Calculations with PBEsol, performed in VASP 6.6.1, yield the density of states near the Fermi level and work function of the 21 films with (010) faces that contain tungsten listed below.

| crystal | crystal structure | film | DOS within 0.2 eV of the Fermi level (states/eV per atom) | work function (eV) |
|---|---|---|---|---|
| RuWP2(010) | Pmn2_1 | 17.4 Å | 0.61 | 4.85 |
| TaW(010) | Cmm2 | 4.6 Å | 1.26 | 4.75 |
| RuW2Mo(010) | – | 9 Å, Ru at the surface | 1.15 | 4.87 |
| W3MoSi8(010) | Cmmm | 3.9 Å | 1.09 | 4.48 |
| TiW(010) | Cmmm | 11.3 Å | 1.38 | 4.73 |
| NbWSi4(010) | P2_1/m | 9.1 Å | 0.56 | 4.17 |
| TiWO4(010) | Cmmm | 3.4 Å | 0.74 | 4.73 |
| HfTiW2O8(010) | Cmmm | 6.9 Å | 0.57 | 5.13 |
| VWSi3Ge(010) | Amm2 | 9.0 Å | 0.73 | 4.36 |
| W5Mo(010) | Cmmm | 8.9 Å | 0.71 | 4.90 |
| WSiC2(010) | Pmn2_1 | 13.3 Å | 0.78 | 4.48 |
| NiPtW(010) | Imm2 | 5.6 Å | 1.44 | 4.97 |
| TaNb2Ru4W(010) | – | 12 Å, W at the surface | 0.82 | 4.85 |
| WMoSi4(010) | Cmmm | 15.7 Å | 0.32 | 4.50 |
| Ta2NbWMo2(010) | Cmm2 | 4.6 Å | 1.26 | 4.67 |
| VW2CN2(010) | Amm2 | 4.3 Å | 0.75 | 4.40 |
| Ti2NbW3C6(010) | C2/m | 4.6 Å | 0.51 | 4.29 |
| HfWO4(010) | Cmmm | 6.9 Å | 0.71 | 3.83 |
| WMoO5(010) | Amm2 | 3.7 Å | 0.35 | 4.80 |
| TaWSi(010) | Ima2 | 9.0 Å | 0.88 | 4.10 |
| Nb2WCN2(010) | Amm2 | 5.9 Å | 0.52 | 4.22 |

The density of states near the Fermi level gives no reliable indication of the work function in this set. The 4 crystals that contain tantalum have a mean density of states near the Fermi level of 1.05 states/eV per atom. For the remaining crystals the mean is 0.76 states/eV per atom.